Survey of band gaps across crystals of space group Cm that contain sulfur

The following 7 crystals of space group Cm that contain sulfur were calculated with PBE. The program was VASP. The table shows their band gaps. One column differs in kind. The mean atomic mass follows from the formula and is not a calculated result. Calculated with PBE, band gaps are usually too small relative to measurement.

```json
[
  {"crystal": "Cd10Te8SeS", "mean atomic mass (u)": 113, "band gap (eV)": 0.299},
  {"crystal": "Ba4Cu2S3O3", "mean atomic mass (u)": 68, "band gap (eV)": 0.221},
  {"crystal": "In4Se2SBr", "mean atomic mass (u)": 91, "band gap (eV)": 0.000},
  {"crystal": "Ta3Se2S2", "mean atomic mass (u)": 109, "band gap (eV)": 0.000},
  {"crystal": "Hf3SnTeSe2S5", "mean atomic mass (u)": 92, "band gap (eV)": 0.000},
  {"crystal": "MgHgS2", "mean atomic mass (u)": 72, "band gap (eV)": 0.947},
  {"crystal": "Ge4SeS3", "mean atomic mass (u)": 58, "band gap (eV)": 0.295}
]
```

The table gives no sign of a clear link between the mean atomic mass and the band gap.